We calculated the formation energy, mean nearest-neighbour distance and density of states near the Fermi level of 8 crystals of two elements. The method was PW91, and the program was GPAW 26.7.0. The results are in the table.

| crystal | structure | formation energy (eV/atom) | mean nearest-neighbour distance (Å) | DOS within 0.2 eV of the Fermi level (states/eV per atom) |
|---|---|---|---|---|
| ReC2 | P6_3/mmc | 1.313 | 2.12 | 0.397 |
| InCd | WC type | 0.041 | 3.26 | 0.447 |
| AlCu | P4/mmm | -0.156 | 2.62 | 0.333 |
| Li3In | I4/mmm | -0.259 | 2.94 | 0.392 |
| HfGa2 | P6/mmm | -0.262 | 2.65 | 0.370 |
| ReB2 | P6_3/mmc | -0.421 | 1.96 | 0.217 |
| TaN | WC type | -1.169 | 2.24 | 0.035 |
| SnO2 | fluorite | -1.418 | 2.22 | 0.010 |

Formation energy and density of states near the Fermi level tended to rise together. A higher formation energy usually came with a higher density of states near the Fermi level. The tendency failed for ReC2 and InCd. ReC2 had a higher formation energy (1.313 eV/atom against 0.041 eV/atom). But its density of states near the Fermi level of 0.397 states/eV per atom was lower than the 0.447 states/eV per atom of InCd.